Table of transverse speed of sound and bulk modulus for crystals that contain mercury

Calculations with MACE-MPA-0+D3(BJ) in MACE 0.3.16 gave the transverse speed of sound and bulk modulus of 10 crystals that contain mercury, which are collected in the table below.

| crystal | structure | transverse speed of sound (km/s) | bulk modulus (GPa) |
|---|---|---|---|
| BeHg4Te5 | Imm2 | 1.384 | 42.7 |
| ZnBeHgTe3 | Cm | 1.770 | 53.0 |
| HgSe | wurtzite | 1.110 | 44.1 |
| MgHg4Te5 | Imm2 | 1.363 | 39.1 |
| Cd4Hg2SeS5 | P3m1 | 1.442 | 53.6 |
| CaMg2Hg3O6 | C2/m | 1.903 | 88.4 |
| Hg3SeS2 | P3m1 | 1.216 | 51.2 |
| Hg4Te3Se | R3m | 1.266 | 39.5 |
| Zn3Cd2HgS6 | Pm | 2.059 | 67.6 |
| MgZn5Hg2Te4S4 | P1 | 1.578 | 47.7 |

The highest bulk modulus in the table was that of CaMg2Hg3O6 (88.4 GPa), and the lowest was that of MgHg4Te5 (39.1 GPa). The table showed a tendency for the transverse speed of sound to be higher in crystals where the bulk modulus was higher. One exception was HgSe, whose bulk modulus of 44.1 GPa was higher than the 39.1 GPa of MgHg4Te5, while its transverse speed of sound, 1.110 km/s, was lower than that of MgHg4Te5, 1.363 km/s. A mean bulk modulus of 44.4 GPa was found for the 5 crystals that contain tellurium, against 61.0 GPa for the rest.

It should be kept in mind that calculations of this kind did not establish that each crystal could be prepared, and some existed only in theory.